Crystals of space group P4/nmm: calculated density and volume per atom

I ran PBEsol calculations in CP2K 2026.2 for 8 crystals of space group P4/nmm, and the table gives the density and volume per atom that came out of them. I did not calculate the mean atomic mass. It comes directly from the chemical formula.

| crystal | density (g/cm³) | volume per atom (Å³) | mean atomic mass (u) |
|---|---|---|---|
| LaFeNO | 7.07 | 13.20 | 56.19 |
| RuW | 16.10 | 14.69 | 142.45 |
| LaFePO | 6.27 | 15.99 | 60.43 |
| TaPd | 14.74 | 16.18 | 143.69 |
| LaFeAsO | 7.00 | 16.95 | 71.42 |
| HfGeS | 9.13 | 17.17 | 94.39 |
| HfGeSe | 9.78 | 18.68 | 110.03 |
| WS3 | 3.97 | 29.26 | 70.00 |

Of all the crystals here, RuW has the highest density (16.10 g/cm³), while WS3 has the lowest (3.97 g/cm³). Crystals with a higher density mostly have a higher mean atomic mass as well. LaFeNO and WS3 go against this: with 7.07 g/cm³ against 3.97 g/cm³, LaFeNO has the higher density, while its mean atomic mass (56.19 u) is lower than that of WS3 (70.00 u). Compared with LaFeNO, WS3 has the heavier atoms and still the lower density, because its volume per atom of 29.26 Å³ exceeds the 13.20 Å³ of LaFeNO. Going down a group does not change the density in one direction here: LaFeNO 7.07 g/cm³, LaFePO 6.27 g/cm³, LaFeAsO 7.00 g/cm³. The mean density is 6.78 g/cm³ for the 3 crystals that contain lanthanum and 10.74 g/cm³ for all other crystals here.